We calculated the band gaps of 8 crystals that contain germanium with HSE06 in the unnamed code, and the results are listed below. The crystal structures had been relaxed beforehand with PBEsol. Keep in mind that the mean atomic mass column is taken from the formula, not from the calculations.

| crystal | mean atomic mass (u) | band gap (eV) |
|---|---|---|
| SiGeO4 (P-3m1) | 27.5 | 5.82 |
| Sr4GeSnO8 (C2/m) | 47.8 | 4.55 |
| GeSn2N4 (P2_1/m) | 52.3 | 1.87 |
| Ge4PbC5 (R3m) | 55.8 | 1.44 |
| Hf2GeN4 (P2_1/m) | 69.4 | 2.72 |
| GaRh3Ge2 (P6/mmm) | 87.3 | 0.00 |
| Hf2CoCuGe2 (R3m) | 104.1 | 1.01 |
| GeSnSb2Te5 (Cm) | 119.2 | 0.00 |

The band gap and the mean atomic mass mostly pull in opposite directions here: a larger band gap usually comes with a lower mean atomic mass. Hf2GeN4 goes against this: its band gap is larger than that of GeSn2N4 (2.72 eV against 1.87 eV), yet its mean atomic mass is higher (69.4 u against 52.3 u).